## Mean nearest-neighbour distance and surface energy of films with (110) faces that contain silicon

Below are mean nearest-neighbour distance and surface energy of 9 films with (110) faces that contain silicon. They come from PET-OMAD-S calculations run in UPET 0.3.1.

| crystal | crystal structure | film | mean nearest-neighbour distance (Å) | surface energy (J/m²) |
|---|---|---|---|---|
| K2SiF6(110) | Fm-3m | 5.7 Å | 1.924 | 0.2 |
| Sc2Si2O7(110) | C2/m | 5.1 Å | 1.709 | 1.0 |
| SnSiO4(110) | I4_1/amd | 7.0 Å | 1.730 | 1.2 |
| RuSi(110) | CsCl type | 4.1 Å | 2.455 | 1.9 |
| ZrTiSi2Ge2(110) | F222 | 11.0 Å | 2.597 | 1.9 |
| TiNbSi4(110) | F222 | 4.2 Å | 2.466 | 1.9 |
| VWSi2Ge2(110) | P4/mmm | 9.1 Å | 2.543 | 2.0 |
| WMoSi4(110) | P4/mmm | 6.8 Å | 2.546 | 2.2 |
| TiNbSi2Ge2(110) | F222 | 8.5 Å | 2.538 | 2.3 |

Of all entries, TiNbSi2Ge2(110) has the highest surface energy (2.3 J/m²). K2SiF6(110) has the lowest (0.2 J/m²). Where the mean nearest-neighbour distance is larger, the surface energy is usually higher too. One exception involves ZrTiSi2Ge2(110) and TiNbSi2Ge2(110). Of the two, ZrTiSi2Ge2(110) has the larger mean nearest-neighbour distance, 2.597 Å to 2.538 Å. Its surface energy, at 1.9 J/m², is lower than the 2.3 J/m² of TiNbSi2Ge2(110). The mean surface energy is 2.1 J/m² among the 3 crystals that contain germanium. It is 1.4 J/m² among the others.